## Table of electron affinity and band gap for films that contain tellurium

Listed below are the calculated electron affinity and band gap of 18 films that contain tellurium. All values come from HSE06@PBE calculations carried out in GPAW 26.7.0. The structures entering these calculations were taken from an earlier relaxation with PBEsol.

| crystal | crystal structure | film | electron affinity (eV) | band gap (eV) |
|---|---|---|---|---|
| Zn4TeSe2S(11-20) | P3m1 | 10.0 Å | 3.312 | 2.54 |
| Cd2TeSe(11-20) | R3m | 11.1 Å | 3.957 | 1.88 |
| Pb3TeSe2(010) | P2_1/m | 6.6 Å | 3.866 | 0.95 |
| Cd3Te2Se(100) | Imm2 | 9.0 Å | 3.685 | 2.16 |
| Cs2TeI6(111) | Fm-3m | 6.7 Å | 3.867 | 2.29 |
| MgZnTe2(11-20) | R3m | 4.4 Å | 2.759 | 3.39 |
| CaPbTe2(11-20) | – | 9 Å, Te at the surface | 2.968 | 1.97 |
| Pb5Te2Se3(110) | C2/m | 8.3 Å | 3.556 | 1.44 |
| MgCdTe2(110) | I-42d | 9.1 Å | 3.299 | 2.73 |
| Pb5TeSe4(100) | C2/m | 6.3 Å | 3.945 | 1.03 |
| Zn3Te2S(11-20) | P3m1 | 8.3 Å | 3.218 | 2.71 |
| MgZn2Te2Se(010) | Imm2 | 4.3 Å | 3.277 | 2.62 |
| GeSnTeS(11-20) | R3m | 4.2 Å | 3.612 | 1.55 |
| PbTe(001) | rock salt | 6.4 Å | 3.094 | 1.50 |
| ZnTe(11-20) | wurtzite | 8.5 Å | 2.854 | 2.97 |
| Zn3Te2Se(11-20) | P3m1 | 4.2 Å | 2.775 | 3.27 |
| ZnCdTeSe(11-20) | P3m1 | 8.6 Å | 3.568 | 2.50 |
| GeTe(11-20) | R3m | 16.6 Å | 3.915 | 0.89 |

The table shows a tendency for the band gap to be smaller in crystals whose electron affinity is larger. An exception is found in ZnCdTeSe(11-20) and PbTe(001): although the electron affinity of ZnCdTeSe(11-20) is larger (3.568 eV against 3.094 eV), its band gap is larger than that of PbTe(001) (2.50 eV against 1.50 eV).